The calculated ionisation energy, electron affinity and band gap of a set of sheets that contain selenium

The table brings together 13 sheets that contain selenium and their ionisation energy, electron affinity and band gap, every figure the result of a calculation with optB88-vdW, run in VASP. The structures used here come from an earlier relaxation with PBE+D3(BJ), a different method from the one used for the values.

```
crystal           form  ionisation energy (eV)  electron affinity (eV)  band gap (eV)
WSe2      single layer                     5.3                   3.715           1.63
WSeS          4 layers                     4.7                   3.866           0.85
WMoSe4    single layer                     5.5                   3.937           1.52
MoSeS         2 layers                     4.9                   3.960           0.89
PtSe2     single layer                     5.9                   4.608           1.30
PtSnSe4       2 layers                     5.6                   5.058           0.53
Sb2Se3        2 layers                     5.4                   5.128           0.29
ZrHfSe4   single layer                     5.7                   5.311           0.41
Bi2Se3        3 layers                     5.7                   5.350           0.39
ZrHf2Se6      4 layers                     5.7                   5.396           0.30
InBiSe3       2 layers                     5.9                   5.400           0.51
SnSeS         2 layers                     6.3                   5.590           0.76
HfSn2Se6      2 layers                     6.1                   5.802           0.25
```

The ionisation energy and the electron affinity move together for most of these crystals, a higher ionisation energy generally coming with a larger electron affinity. The trend is not without exceptions. The ionisation energy of PtSe2 is higher than that of ZrHfSe4, 5.9 eV compared with 5.7 eV, but the electron affinity of PtSe2 is smaller: 4.608 eV against 5.311 eV. Among the 3 crystals that contain tungsten, the mean ionisation energy comes to 5.2 eV, whereas the other crystals average 5.7 eV.